For 8 crystals of space group R-3m, the effective electron mass and band gap were calculated with PBEsol. The calculations were performed with VASP, and the results are collected in the table. The mean atomic mass depends only on the chemical formula and is therefore not a result of the calculations.

```json
[
  {"crystal": "B6Sb", "mean atomic mass (u)": 27, "electron mass (mₑ)": 0.2, "band gap (eV)": 2.00},
  {"crystal": "Rb2MgC2O6", "mean atomic mass (u)": 29, "electron mass (mₑ)": 1.2, "band gap (eV)": 4.15},
  {"crystal": "Li3AgCl4", "mean atomic mass (u)": 34, "electron mass (mₑ)": 0.6, "band gap (eV)": 3.16},
  {"crystal": "Mg6As3P", "mean atomic mass (u)": 40, "electron mass (mₑ)": 0.1, "band gap (eV)": 0.61},
  {"crystal": "Ge5SnN8", "mean atomic mass (u)": 42, "electron mass (mₑ)": 0.2, "band gap (eV)": 1.32},
  {"crystal": "Sr3Nb2O8", "mean atomic mass (u)": 44, "electron mass (mₑ)": 0.4, "band gap (eV)": 4.20},
  {"crystal": "SrZr2Nb2Pb2O12", "mean atomic mass (u)": 56, "electron mass (mₑ)": 0.5, "band gap (eV)": 2.21},
  {"crystal": "AuIrS2", "mean atomic mass (u)": 113, "electron mass (mₑ)": 0.4, "band gap (eV)": 0.95}
]
```

Where the band gap is larger, the effective electron mass is mostly larger too. One deviation from the trend is found when B6Sb is compared with AuIrS2: with a larger band gap (2.00 eV against 0.95 eV), B6Sb nevertheless has an effective electron mass that is smaller (0.2 mₑ against 0.4 mₑ). The tendency is also not followed by Sr3Nb2O8 and Li3AgCl4. A larger band gap is computed for Sr3Nb2O8 (4.20 eV) than for Li3AgCl4 (3.16 eV), whereas the effective electron mass of Sr3Nb2O8, 0.4 mₑ, is smaller than that of Li3AgCl4, 0.6 mₑ.